Effective electron mass and band gap across crystals that contain caesium

Below are effective electron mass and band gap of 11 crystals that contain caesium. The values come from r2SCAN calculations run in VASP 6.6.1. Geometry came from a prior PBE relaxation.

```
crystal	electron mass (mₑ)	band gap (eV)
CsRbTiCl6 (F-43m)	3.374	2.5
Cs3NbO8 (I-42m)	2.165	3.3
CsRbScInF6 (F-43m)	1.003	4.4
Cs2BiPO4 (C2)	0.981	2.2
Cs2BiAsO4 (C2)	0.865	2.6
CsBa2Br5 (I4/mcm)	0.812	4.8
Cs2SnPbI6 (Pmn2_1)	0.595	2.5
CsLaNb2O7 (P4/mmm)	0.547	2.0
Cs5ICl4 (P4/mmm)	0.455	4.6
Cs4BaBr6 (R-3c)	0.398	4.9
Cs6IBrO2 (P4/mmm)	0.367	0.7
```

The table gives no clear connection between band gap and effective electron mass. The 5 crystals that contain oxygen have a mean band gap of 2.2 eV. The others average 4.0 eV.